This table covers Grüneisen parameter, Young's modulus and linear thermal expansion coefficient at 300 K for 7 crystals of space group Pm-3m. The numbers come from calculations. They were run in UPET 0.3.1 with PET-OMAD-S.

| crystal | Grüneisen parameter at 300 K | Young's modulus (GPa) | linear thermal expansion at 300 K (×10⁻⁶/K) |
|---|---|---|---|
| Na4Br3Cl | 1.7 | 32.2 | 42 |
| Ca4TeSe3 | 1.7 | 73.7 | 18 |
| Ba4TeSe3 | 1.6 | 48.6 | 16 |
| Sr4TeSe3 | 1.5 | 65.3 | 15 |
| LaY3Se4 | 2.2 | 68.6 | 15 |
| Ti3PbB | 1.0 | 174.3 | 6 |
| La4As3P | 0.9 | 48.3 | 6 |

Compare the linear thermal expansion coefficient at 300 K with the Grüneisen parameter. Crystals with a larger linear thermal expansion coefficient at 300 K mostly have a larger Grüneisen parameter too. This is a tendency, not a rule. Not every pair fits. Na4Br3Cl has the larger linear thermal expansion coefficient at 300 K, 42 ×10⁻⁶/K compared with 15 ×10⁻⁶/K for LaY3Se4. Its Grüneisen parameter, 1.7, is smaller than the 2.2 of LaY3Se4. One element moves down its group in Ca4TeSe3 1.7, Sr4TeSe3 1.5, Ba4TeSe3 1.6. The Grüneisen parameter rises at some steps and falls at others.